Here 8 crystals of space group I4/mcm are set side by side by their elastic constant C33, minimum optical phonon frequency, elastic constant C44 and mean nearest-neighbour distance. Every value was computed with PET-MAD-S 1.6 using UPET.

| crystal | C33 (GPa) | min. optical phonon at Γ (cm⁻¹) | C44 (GPa) | mean nearest-neighbour distance (Å) |
|---|---|---|---|---|
| KHBr2 | 17.0 | 38.9 | 5.96 | 2.131 |
| KClF4 | 33.3 | 40.2 | 9.94 | 1.979 |
| Th2Ag | 123.0 | 56.6 | 22.81 | 3.107 |
| Th2Al | 86.1 | 58.8 | 27.73 | 3.110 |
| Ga2Pd | 149.1 | 75.2 | 34.02 | 2.610 |
| Al5Cu | 169.3 | 117.5 | 37.06 | 2.563 |
| Th2Sn | 78.7 | 38.2 | 41.54 | 3.182 |
| Al5Pd | 214.6 | 121.8 | 44.23 | 2.596 |

There is a general trend linking the two properties. Crystals whose minimum optical phonon frequency is higher mostly have an elastic constant C33 that is higher too. The trend does not always hold. KHBr2 has a higher minimum optical phonon frequency than Th2Sn (38.9 cm⁻¹ against 38.2 cm⁻¹), yet its elastic constant C33 is lower: 17.0 GPa compared with 78.7 GPa.

The minimum optical phonon frequency spans a range from 38.2 cm⁻¹ for Th2Sn up to 121.8 cm⁻¹ for Al5Pd. A mean minimum optical phonon frequency of 99.4 cm⁻¹ for the 3 crystals that contain aluminium stands against 49.8 cm⁻¹ for all the others.